### Mean nearest-neighbour distance and formation energy for a set of crystals that contain nitrogen

Calculations with VASP 6.6.1 at the r2SCAN level furnish the mean nearest-neighbour distance and formation energy of the 14 crystals that contain nitrogen collected in the following table. The mean atomic mass is not a result of the calculations but follows directly from the chemical formula.

```
crystal,structure,mean atomic mass (u),mean nearest-neighbour distance (Å),formation energy (eV/atom)
ZrHf5CN5,Cm,89,2.25,-1.89
HfTiNbN3,P-3m1,60,2.18,-1.71
ZrTi3Nb2N6,P3m1,42,2.16,-1.69
ZrHfTi2MoN5,Cm,53,2.13,-1.65
HfTaN2,P-6m2,97,2.22,-1.59
Zr2TiTaN2,Amm2,73,2.15,-1.30
Al2PN,P3m1,25,2.02,-0.84
BeGeN2,I-42d,27,1.80,-0.80
Mn3PtN,P-4m2,75,2.14,-0.69
Nb2WCN2,I4mm,68,2.12,-0.60
Ga6AsN5,Cm,47,2.00,-0.43
SrTe2C2N2,C2/c,56,1.63,-0.28
Ni3N,P6_322,48,1.87,0.00
KAu2BN2,I4/mmm,79,1.99,0.32
```

On the whole, crystals with a higher formation energy have a smaller mean nearest-neighbour distance, though the tendency is not without exceptions. Compare Ga6AsN5 with BeGeN2. With -0.43 eV/atom against -0.80 eV/atom, Ga6AsN5 has a higher formation energy, yet its mean nearest-neighbour distance of 2.00 Å is larger than the 1.80 Å of BeGeN2. At 2.25 Å, the mean nearest-neighbour distance of ZrHf5CN5 is the largest in the table, whereas that of SrTe2C2N2, at 1.63 Å, is the smallest.